### Calculated volume per atom and minimum direct gap for crystals that contain titanium

For 17 crystals that contain titanium, the volume per atom and minimum direct gap were calculated with TPSS, using VASP, and are collected in the following table. The mean atomic mass in the table was not calculated but follows from the formula of each crystal.

| crystal | mean atomic mass (u) | volume per atom (Å³) | minimum direct gap (eV) |
|---|---|---|---|
| LaTiAlSnO6 (F-43m) | 42.8 | 11.47 | 2.114 |
| HfTiO4 (I4_1md) | 48.4 | 11.61 | 2.550 |
| KLaTi2O6 (Amm2) | 37.0 | 12.10 | 2.113 |
| TiSnO3 (cubic perovskite) | 42.9 | 12.10 | 1.095 |
| SrTiO3 (R-3c) | 36.7 | 12.11 | 1.995 |
| TiGeO3 (P4mm) | 33.7 | 12.49 | 2.665 |
| Sr3Ti2SnO9 (P4/mmm) | 41.4 | 12.68 | 2.354 |
| BaTiO3 (R3m) | 46.6 | 12.87 | 2.073 |
| HfTiSn2O6 (Fm-3m) | 56.0 | 13.00 | 1.787 |
| HfTiPb2O6 (Fm-3m) | 73.7 | 13.10 | 2.539 |
| ZrTiSn2O6 (Fm-3m) | 47.3 | 13.17 | 1.771 |
| ZrTiPb2O6 (Fm-3m) | 64.9 | 13.36 | 2.510 |
| Hf2TiPb3O9 (Pm) | 78.0 | 13.74 | 2.548 |
| Ba2HfTiO6 (Fm-3m) | 59.7 | 13.76 | 2.445 |
| Ba2HfTiO6 (Amm2) | 59.7 | 13.86 | 2.787 |
| Sr2TiPbO6 (P4/mmm) | 52.6 | 13.91 | 1.020 |
| KLaTiO4 (P4/nmm) | 41.4 | 14.43 | 2.639 |

The minimum direct gap ranges from 1.020 eV for Sr2TiPbO6 to 2.787 eV for Ba2HfTiO6 (Amm2). When the crystals are compared by minimum direct gap and by volume per atom, no clear connection between the two is found. The 5 crystals that contain tin have a mean minimum direct gap of 1.824 eV, and the others one of 2.324 eV. Some of the crystals here exist only on paper, and calculations of this kind cannot show whether all of them can be made.